The elastic constant C33, elastic constant C12 and maximum zone-centre phonon frequency without LO shift shown in the table for 11 crystals that contain strontium are not measured but computed, using SevenNet-0 as implemented in SevenNet.

| crystal | C33 (GPa) | C12 (GPa) | max. phonon at Γ, no LO shift (cm⁻¹) |
|---|---|---|---|
| Sr3Ta2O8 (R-3m) | 195.84 | 48.1 | 868 |
| SrCaNb2O6 (P4/mmm) | 336.09 | 101.3 | 660 |
| Sr2TiCrO6 (P4/mmm) | 218.86 | 125.6 | 523 |
| SrYCuAgO5 (P4mm) | 100.90 | 126.4 | 509 |
| SrCaCo2O4 (I4/mmm) | 130.14 | 60.8 | 399 |
| Sr2ZrHfS6 (P-3m1) | 101.60 | 31.9 | 373 |
| SrEuNF (R3m) | 97.06 | 40.1 | 370 |
| Ba4SrO5 (I4/mmm) | 104.69 | 46.2 | 364 |
| Sr3EuSi8 (R32) | 85.89 | 54.7 | 344 |
| Sr4Sb2O (I4/mmm) | 63.48 | 24.1 | 282 |
| Sr2Mn2ZnSn3 (I4mm) | 38.34 | 21.0 | 202 |

Sr3Ta2O8 stands out with a maximum zone-centre phonon frequency without LO shift of 868 cm⁻¹, the highest in the table, while the maximum zone-centre phonon frequency without LO shift of Sr2Mn2ZnSn3, at 202 cm⁻¹, is the lowest. A general trend links the two properties, in that a higher elastic constant C33 usually comes with a higher maximum zone-centre phonon frequency without LO shift. A counterexample is provided by Ba4SrO5, whose elastic constant C33 of 104.69 GPa is higher than the 100.90 GPa of SrYCuAgO5, while its maximum zone-centre phonon frequency without LO shift (364 cm⁻¹) is nevertheless lower than the 509 cm⁻¹ of SrYCuAgO5. The 7 crystals that contain oxygen have a mean maximum zone-centre phonon frequency without LO shift of 515 cm⁻¹, compared with 322 cm⁻¹ for the remaining ones.